## Computed density and volume per atom across crystals with the bcc structure

For 7 crystals with the bcc structure, we calculated density and volume per atom with r2SCAN, using the unnamed plane-wave code. The results are given in the following table.

\begin{tabular}{lrr}
\hline
crystal & density (g/cm³) & volume per atom (Å³) \\
\hline
Eu & 5.7 & 44.06 \\
Ir & 21.7 & 14.72 \\
C & 2.9 & 6.81 \\
Bi & 11.2 & 31.06 \\
In & 7.1 & 26.69 \\
Pd & 11.7 & 15.05 \\
Os & 21.8 & 14.48 \\
\hline
\end{tabular}

The volume per atom does not follow the density in any evident way for this set of crystals. The density of a crystal follows from two quantities: the mean atomic mass and the volume per atom. Dividing the first, in u, by the second, in Å³, and multiplying by 1.6605 yields g/cm³. Of all entries, C shows the lowest density, 2.9 g/cm³, and Os the highest, 21.8 g/cm³.